### Films that contain oxygen compared by electron affinity and maximum atomic spin moment

Below are calculated values of electron affinity and maximum atomic spin moment for 6 films that contain oxygen. The calculations used r2SCAN+rVV10 in the unnamed plane-wave code. Structures were relaxed beforehand with r2SCAN.

```
crystal         crystal structure    film  electron affinity (eV)  max. spin moment of an atom (μB)
Ba2FeBiO6(110)              Fm-3m   8.7 Å                     4.1                             3.970
Mg4NiO5(100)                 C2/m  17.1 Å                     4.3                             1.664
TaCrO4(110)                I4_1md   4.6 Å                     4.8                             2.339
NbVO4(110)                 I4_1md   7.0 Å                     4.9                             1.467
CrIn2TeO8(010)               Cmmm   3.4 Å                     6.1                             1.895
NbNiO4(001)                  P2/c   9.9 Å                     7.0                             0.856
```

The maximum atomic spin moment is largest for Ba2FeBiO6(110), with 3.970 μB. It is smallest for NbNiO4(001), with 0.856 μB. In this table, the electron affinity tends to be smaller where the maximum atomic spin moment is larger. TaCrO4(110) and Mg4NiO5(100) do not fit the tendency. The maximum atomic spin moment is 2.339 μB for TaCrO4(110) and 1.664 μB for Mg4NiO5(100). The electron affinity is 4.8 eV for TaCrO4(110) and 4.3 eV for Mg4NiO5(100), so the electron affinity of TaCrO4(110) is larger.